## Maximum zone-centre phonon frequency without LO shift, bulk modulus and shear modulus of crystals that contain oxygen

SevenNet-0+D3(BJ) calculations in SevenNet 0.13.0 supplied the maximum zone-centre phonon frequency without LO shift, bulk modulus and shear modulus of the 14 crystals that contain oxygen in the following table.

```
crystal	max. phonon at Γ, no LO shift (cm⁻¹)	bulk modulus (GPa)	shear modulus (GPa)
Mg2ZrSiO6 (R3)	704	146	83.51
Ga4SiSnO10 (Amm2)	834	182	64.93
Mg2SiSnO6 (R3)	692	165	83.85
ZrHfTiGeO8 (I-4)	739	211	54.60
Zr2N2O (I4/mmm)	683	132	24.50
Zn2HgO3 (R3)	518	109	24.61
AlInCu2O4 (P-3m1)	758	143	37.23
NaYSO (Pmm2)	445	44	9.46
Mg2SiGeO6 (R3)	743	179	99.87
Cs3Na3Br2O2 (Fmmm)	371	23	13.40
SnSiO4 (P2)	1030	24	13.49
NaScTi2O6 (Fm-3m)	931	203	95.20
SrZrI2O2 (P4mm)	470	38	23.24
ZrCdO3 (R3c)	726	162	60.59
```

Of the crystals in the table, ZrHfTiGeO8 has the highest bulk modulus, at 211 GPa, and Cs3Na3Br2O2 the lowest, at 23 GPa. Sorting the table by shear modulus shows the bulk modulus increasing for the most part. An exception is Mg2SiSnO6: its shear modulus is higher than that of ZrHfTiGeO8 (83.85 GPa against 54.60 GPa), yet its bulk modulus is lower (165 GPa against 211 GPa).